**Minimum direct gap, effective electron mass and effective hole mass of crystals of four elements**

For 6 crystals of four elements, the minimum direct gap, effective electron mass and effective hole mass given here were calculated with LDA, using FLEUR. The crystal structures had been relaxed with r2SCAN+D3(BJ) before these calculations were performed. The column giving the mean atomic mass follows from the formula and therefore carries no computational uncertainty.

```
crystal     structure  mean atomic mass (u)  minimum direct gap (eV)  electron mass (mₑ)  hole mass (mₑ)
BiSbTeSe2         R3m                 123.3                     0.46                0.12           0.295
Sb2TeSeS          R3m                  96.4                     0.74                0.94           0.297
WMoSe2S2        P-6m2                  83.6                     0.62                0.59           0.796
GaInSeS        P6_3mc                  73.9                     0.67                0.11           0.225
La2SeCl2F2       R-3m                  66.5                     2.48                0.87           0.923
Na2CaH2Cl2     P4/mmm                  22.7                     2.32                0.59           1.044
```

In general, a higher mean atomic mass goes together with a smaller effective hole mass in this set, although the relation is not strict. The tendency does not hold for Sb2TeSeS and GaInSeS. With a mean atomic mass of 96.4 u, Sb2TeSeS exceeds GaInSeS (73.9 u) in this respect, but its effective hole mass of 0.297 mₑ is larger than that of GaInSeS, which is 0.225 mₑ. The 3 crystals that contain sulfur have a mean effective hole mass of 0.439 mₑ, against 0.754 mₑ for the remaining entries. The effective hole mass ranges from 0.225 mₑ for GaInSeS to 1.044 mₑ for Na2CaH2Cl2.